The band gaps of 6 crystals of space group Amm2 were obtained from revPBE+D3(BJ) calculations performed with CP2K and are collected in the table. Prior to these calculations, the structures were relaxed with PBEsol. The mean atomic mass was determined from the formula of each crystal, not from the calculations.

| crystal | band gap (eV) | mean atomic mass (u) |
|---|---|---|
| Sr3CaHF7 | 5.35 | 36.4 |
| MgCd3Se2S2 | 1.32 | 72.9 |
| GePb4C3 | 0.00 | 117.2 |
| BaSr3HF7 | 5.10 | 44.5 |
| Sr3MgHF7 | 4.59 | 35.1 |
| Sr3ZnHF7 | 3.03 | 38.5 |

Where the band gap is larger, the mean atomic mass is mostly lower. Not every pair fits. For Sr3CaHF7 the band gap is 5.35 eV and the mean atomic mass is 36.4 u. For Sr3MgHF7 they are 4.59 eV and 35.1 u. The mean atomic mass of Sr3CaHF7 is higher, although its band gap is larger.

Band gaps obtained with revPBE+D3(BJ) usually fall below the measured values.